## Point defects in crystals that contain gallium: distance to the site's neighbours and change in volume per atom

We calculated the distance to the site's neighbours and change in volume per atom of 8 point defects in crystals that contain gallium. The method was PBEsol, and the program was VASP 6.6.1.

| crystal | crystal structure | defect | mean distance to neighbours (Å) | change in volume (%) |
|---|---|---|---|---|
| GaAlSb2 | Pm | Si-doped, cell of 24 atoms | 2.6455 | 0.6 |
| GaBP2 | P3m1 | Se-doped, +0.5% biaxial strain in the (0001) plane, cell of 36 atoms | 2.3758 | 0.1 |
| LaGa2Pt3 | P6/mmm | 16.7% Al | 2.5507 | -0.1 |
| GaAgSeS | P-4 | Zn-doped, cell of 32 atoms | 2.3161 | -0.2 |
| GaIr | CsCl type | Si-doped, cell of 32 atoms | 2.5572 | -0.3 |
| Ga3InP4 | P-43m | Zn-doped, cell of 32 atoms | 2.3554 | -0.3 |
| Al2GaIn4P7 | R3m | 8.33% Zn | 2.3550 | -1.4 |
| Sr6GaN5 | P6_3/mcm | Y-doped, cell of 24 atoms | 2.2959 | -2.0 |

Si-doped GaAlSb2 has the largest distance to the site's neighbours in the table, 2.6455 Å. Y-doped Sr6GaN5 has the smallest, 2.2959 Å. In most cases, a crystal with a larger distance to the site's neighbours also has a larger change in volume per atom. This is a tendency, not a law. Se-doped GaBP2 and Si-doped GaIr are a counterexample. With 2.5572 Å against 2.3758 Å, Si-doped GaIr has the larger distance to the site's neighbours. But its change in volume per atom is smaller: -0.3 %, against 0.1 % for Se-doped GaBP2. Zn-doped Ga3InP4 and Al2GaIn4P7 with 8.33% Zn are close in distance to the site's neighbours, with 2.3554 Å and 2.3550 Å. In change in volume per atom they are far apart, at -0.3 % and -1.4 %.